We report the band gaps of 8 crystals of three elements, calculated at the PBEsol+D3(BJ) level with Quantum ESPRESSO. Prior to these calculations, all structures were relaxed using PBE. The column for mean atomic mass is taken from the formula and is not a result of the calculations.

\begin{tabular}{lrrr}
\hline
crystal & structure & band gap (eV) & mean atomic mass (u) \\
\hline
Mg4SiGe & P4/mmm & 0.0 & 33.0 \\
In2AsP & Cm & 0.0 & 83.9 \\
Ga2PN & P-4m2 & 0.0 & 46.1 \\
CuSeS & Pca2\_1 & 0.0 & 58.2 \\
GaAlSb2 & Pmn2\_1 & 0.4 & 85.1 \\
Zn3CdSe4 & P-43m & 0.8 & 78.1 \\
Al2CdSe4 & spinel & 1.1 & 68.9 \\
MgZnO2 & Pmn2\_1 & 1.7 & 30.4 \\
\hline
\end{tabular}

The data provide no clear evidence of a correlation between the mean atomic mass and the band gap.